**Formation energy, band gap, volume per atom and effective electron mass of crystals of four elements: calculated values**

Calculations with vdW-DF-cx in SIESTA 5.4.2 were made for 7 crystals of four elements, and the formation energy, band gap, volume per atom and effective electron mass obtained from them are listed below.

| crystal | structure | formation energy (eV/atom) | band gap (eV) | volume per atom (Å³) | electron mass (mₑ) |
|---|---|---|---|---|---|
| SrCaSn2O6 | P4/mmm | −2.2625 | 0.88 | 13.63 | 0.17 |
| Na10In2Se7S | Pm | −1.0811 | 1.53 | 26.33 | 0.24 |
| TiCdCl2O2 | Pmm2 | −2.0568 | 2.07 | 18.25 | 0.99 |
| Ba2CuO2F | R-3m | −2.5446 | 2.30 | 21.51 | 0.90 |
| ScGa2InO6 | R3 | −2.3560 | 2.58 | 11.16 | 0.28 |
| BaSrZr2O6 | Imm2 | −3.5882 | 3.41 | 14.38 | 0.64 |
| BaSrHf2O6 | P4/mmm | −3.6489 | 3.59 | 14.20 | 0.46 |

In most cases, a crystal with a higher formation energy than another had a smaller band gap. This did not hold for Na10In2Se7S and SrCaSn2O6. The formation energy of Na10In2Se7S was higher (−1.0811 eV/atom against −2.2625 eV/atom), while its band gap was larger (1.53 eV against 0.88 eV). The band gap ranged from 0.88 eV for SrCaSn2O6 to 3.59 eV for BaSrHf2O6. Splitting the table into the 3 crystals that contain barium and the rest gave mean values of the band gap of 3.10 eV and 1.76 eV, respectively. Such calculations left open whether all these crystals could be made. Some of them had never existed except on paper.